For 12 crystals that contain indium, the mean nearest-neighbour distance and density given here come from OFR2 calculations run in VASP. Mean atomic masses are taken from the formulas, not from the calculations.

| crystal | structure | mean nearest-neighbour distance (Å) | mean atomic mass (u) | density (g/cm³) |
|---|---|---|---|---|
| NbInO4 | P2/c | 1.95 | 45 | 6.236 |
| In2SbAs | P4/mmm | 2.92 | 107 | 7.048 |
| InSb | P4/nmm | 2.98 | 118 | 6.954 |
| GaInP2 | P3m1 | 2.40 | 62 | 4.516 |
| Nb2GaInO8 | P2 | 1.93 | 42 | 6.087 |
| BaIn2AuGe | I4mm | 2.83 | 127 | 8.366 |
| InAu3 | Fm-3m | 2.87 | 176 | 16.152 |
| In2Au | antifluorite | 2.83 | 142 | 10.140 |
| InNiSn | half-Heusler | 2.66 | 97 | 8.394 |
| LiInSn | half-Heusler | 2.79 | 80 | 5.990 |
| Ba2Al3InO8 | P3 | 1.92 | 43 | 4.528 |
| In7Au4Pd | P-43m | 2.79 | 142 | 10.483 |

InAu3 has the highest density in the table (16.152 g/cm³), and GaInP2 has the lowest density (4.516 g/cm³). The mean atomic mass tends to follow the density: a higher density usually comes with a higher mean atomic mass. Nb2GaInO8 and GaInP2 go against this tendency: Nb2GaInO8 has the higher density (6.087 g/cm³ against 4.516 g/cm³), yet its mean atomic mass is lower (42 u against 62 u). GaInP2 is less dense than Nb2GaInO8 although its atoms are heavier. They take up more room, with a volume per atom of 22.656 Å³ against 11.329 Å³, and since density is mean atomic mass divided by volume per atom, this accounts for the difference. Averaged over the 4 crystals that contain gold, the density is 11.285 g/cm³, compared with 6.219 g/cm³ for the rest.